## Crystals that contain oxygen: volume per atom, formation energy and band gap from calculations

For 8 crystals that contain oxygen we calculated the volume per atom, formation energy and band gap with PBEsol in CP2K, and the table collects the results.

| crystal | volume per atom (Å³) | formation energy (eV/atom) | band gap (eV) |
|---|---|---|---|
| BaBiO3 (P2_1/c) | 17.10 | −1.861 | 0.000 |
| V2O5 (I4/mmm) | 15.34 | −2.122 | 0.000 |
| BaPdO3 (P6_3/mmc) | 14.92 | −1.553 | 1.307 |
| BaSrNb2O6 (P4/mmm) | 13.50 | −2.938 | 0.000 |
| TiSi2GeN4O2 (P1) | 13.39 | −1.436 | 2.525 |
| Sc2TaNbO8 (C222) | 13.04 | −3.216 | 2.291 |
| BaSc2HfO6 (P4/mmm) | 12.68 | −2.985 | 1.594 |
| ScIn3O6 (R3) | 12.64 | −2.075 | 1.956 |

The volume per atom spans from 12.64 Å³ for ScIn3O6 up to 17.10 Å³ for BaBiO3. The volume per atom and the band gap mostly pull in opposite directions here. Where the volume per atom is larger, the band gap is usually smaller. TiSi2GeN4O2 and BaSc2HfO6 go against the trend. TiSi2GeN4O2 has the larger volume per atom of the two (13.39 Å³ versus 12.68 Å³), but its band gap of 2.525 eV is larger than the 1.594 eV we get for BaSc2HfO6. Group the crystals into those that contain scandium, 3 of them, and the others. The mean volume per atom is 12.79 Å³ for the first group and 14.85 Å³ for the second.